**Data memo: in-plane Young's modulus and energy above the bulk of single layers**

For each of 6 single layers, the in-plane Young's modulus and energy above the bulk were calculated with MACE-MPA-0+D3(BJ) using MACE 0.3.16 and are given in the table below.

| crystal | in-plane Young's modulus (N/m) | energy above the bulk (J/m²) |
|---|---|---|
| GaS | 85.3 | 0.33 |
| GaSe | 67.2 | 0.32 |
| GaInS2 | 53.2 | 0.33 |
| GaTe | 53.1 | 0.33 |
| Bi2Te3 | 46.5 | 0.49 |
| InTe | 38.5 | 0.28 |

The extremes of in-plane Young's modulus are 85.3 N/m for GaS and 38.5 N/m for InTe. For these crystals, the in-plane Young's modulus is not a useful indicator of the energy above the bulk. For the 3 crystals that contain tellurium, the mean in-plane Young's modulus is 46.0 N/m, compared with 68.6 N/m for the others.